Outward shift of the neighbours and maximum gap near the Fermi level of point defects in crystals that contain aluminium

This table covers 10 point defects in crystals that contain aluminium. For each, the outward shift of the neighbours and maximum gap near the Fermi level were computed with PBE. VASP was used.

```json
[
  {"crystal": "Al2GaInO6", "crystal structure": "R3", "defect": "Ga-on-In antisite, cell of 40 atoms", "mean outward shift of neighbours (Å)": -0.11, "max. gap near the Fermi level (eV)": 2.9},
  {"crystal": "Al3SbAs2", "crystal structure": "Imm2", "defect": "Al-on-Sb antisite, cell of 30 atoms", "mean outward shift of neighbours (Å)": -0.10, "max. gap near the Fermi level (eV)": 0.2},
  {"crystal": "YScAlN3", "crystal structure": "C2/m", "defect": "Al-on-Sc antisite (site 2 of 2), cell of 36 atoms", "mean outward shift of neighbours (Å)": -0.06, "max. gap near the Fermi level (eV)": 0.6},
  {"crystal": "Al2GaSb3", "crystal structure": "P3m1", "defect": "Ga-on-Al antisite (site 2 of 2), cell of 24 atoms", "mean outward shift of neighbours (Å)": 0.00, "max. gap near the Fermi level (eV)": 0.3},
  {"crystal": "LaTa2AlO8", "crystal structure": "C2", "defect": "O vacancy (site 2 of 4), cell of 35 atoms", "mean outward shift of neighbours (Å)": 0.04, "max. gap near the Fermi level (eV)": 2.5},
  {"crystal": "ScAlN2", "crystal structure": "R-3m", "defect": "N vacancy (next to 6 Sc), cell of 31 atoms", "mean outward shift of neighbours (Å)": 0.04, "max. gap near the Fermi level (eV)": 0.4},
  {"crystal": "YAlInN3", "crystal structure": "P3m1", "defect": "N vacancy (next to 3 Al and 3 Y), cell of 23 atoms", "mean outward shift of neighbours (Å)": 0.06, "max. gap near the Fermi level (eV)": 0.3},
  {"crystal": "AlB5N6", "crystal structure": "P31m", "defect": "N vacancy (site 1 of 3), cell of 35 atoms", "mean outward shift of neighbours (Å)": 0.09, "max. gap near the Fermi level (eV)": 2.2},
  {"crystal": "AlGaIn3N5", "crystal structure": "R3m", "defect": "N vacancy (site 3 of 5), cell of 29 atoms", "mean outward shift of neighbours (Å)": 0.14, "max. gap near the Fermi level (eV)": 0.4},
  {"crystal": "Al5InN6", "crystal structure": "Cm", "defect": "Al vacancy (site 5 of 5), cell of 35 atoms", "mean outward shift of neighbours (Å)": 0.28, "max. gap near the Fermi level (eV)": 1.9}
]
```

Of all entries, the outward shift of the neighbours of the Al vacancy in Al5InN6 is largest (0.28 Å). That of the Ga-on-In antisite in Al2GaInO6 is smallest (-0.11 Å). In this table, no clear relation is seen between maximum gap near the Fermi level and outward shift of the neighbours.